On the elastic constant C11, density of states near the Fermi level and transverse speed of sound of crystals of three elements

Below are elastic constant C11, density of states near the Fermi level and transverse speed of sound of 9 crystals of three elements, all computed with PBEsol using ABINIT.

| crystal | C11 (GPa) | DOS within 0.2 eV of the Fermi level (states/eV per atom) | transverse speed of sound (km/s) |
|---|---|---|---|
| Ti4C3N (Pm-3m) | 587.51 | 0.221 | 6.4 |
| HfTa2C3 (I4/mmm) | 586.68 | 0.286 | 4.0 |
| TaW2Mo (F-43m) | 488.53 | 0.414 | 2.8 |
| Cu3SbTe4 (P-43m) | 83.05 | 0.540 | 1.8 |
| Li2TiAl (Heusler) | 95.60 | 0.573 | 4.4 |
| TaNbW2 (F-43m) | 401.77 | 0.659 | 2.3 |
| BaAlGa (P-6m2) | 82.79 | 0.707 | 2.4 |
| TaRuW2 (F-43m) | 454.29 | 0.743 | 2.7 |
| Ba3MgO (Pm-3m) | 39.49 | 1.012 | 1.7 |

Crystals whose elastic constant C11 is higher tend to have a lower density of states near the Fermi level. An exception: TaRuW2 has the higher elastic constant C11 (454.29 GPa against 83.05 GPa for Cu3SbTe4) but a higher density of states near the Fermi level (0.743 states/eV per atom against 0.540 states/eV per atom).